**Point defects in crystals that contain iron, with calculated density of states near the Fermi level and maximum atomic spin moment**

This table lists the density of states near the Fermi level and maximum atomic spin moment of 12 point defects in crystals that contain iron. All values were calculated with PBEsol in Quantum ESPRESSO.

\begin{tabular}{lrrrr}
\hline
crystal & crystal structure & defect & DOS within 0.4 eV of the Fermi level (states/eV per atom) & max. spin moment of an atom (μB) \\
\hline
FeNi6Pt & P4/mmm & Co-doped, cell of 32 atoms & 1.14 & 2.9 \\
FePd3 & Cu3Au type & 25\% Ni & 1.10 & 3.3 \\
ZrFe2 & cubic Laves & Zr-on-Fe antisite, cell of 24 atoms & 0.99 & 1.7 \\
Fe & bcc & 3.12\% Mn & 0.92 & 2.3 \\
FeBr2 & – & 25\% Cu, sheet & 0.86 & 3.5 \\
Fe2Co3Ni3 & P4mm & 8.33\% Pt & 0.85 & 2.7 \\
Fe3Pd3Pt2 & P-4m2 & 25\% Zn & 0.85 & 3.0 \\
AlFe3H & Pm-3m & Al-on-Fe antisite, cell of 40 atoms & 0.77 & 1.8 \\
FeB & Cmcm & 12.5\% Cr & 0.73 & 1.4 \\
LiFeAs & P4/nmm & Ge-doped, cell of 24 atoms & 0.61 & 1.2 \\
Fe2CoNi3B6 & Amm2 & Cu-doped, cell of 24 atoms & 0.49 & 1.1 \\
FeAg3C6N6 & P-31m & P-doped, cell of 32 atoms & 0.31 & 0.6 \\
\hline
\end{tabular}

The largest maximum atomic spin moment here is that of FeBr2 with 25% Cu, 3.5 μB, and the smallest is that of P-doped FeAg3C6N6, 0.6 μB. Across the table, a larger maximum atomic spin moment tends to go with a higher density of states near the Fermi level. Fe3Pd3Pt2 with 25% Zn and the Zr-on-Fe antisite in ZrFe2 are an example where the tendency fails: the maximum atomic spin moment of Fe3Pd3Pt2 with 25% Zn is larger (3.0 μB against 1.7 μB), and still its density of states near the Fermi level, 0.85 states/eV per atom, is lower than the 0.99 states/eV per atom found for the Zr-on-Fe antisite in ZrFe2. A further exception is FeBr2 with 25% Cu. Its maximum atomic spin moment is larger than that of Co-doped FeNi6Pt (3.5 μB against 2.9 μB), but its density of states near the Fermi level is lower (0.86 states/eV per atom against 1.14 states/eV per atom).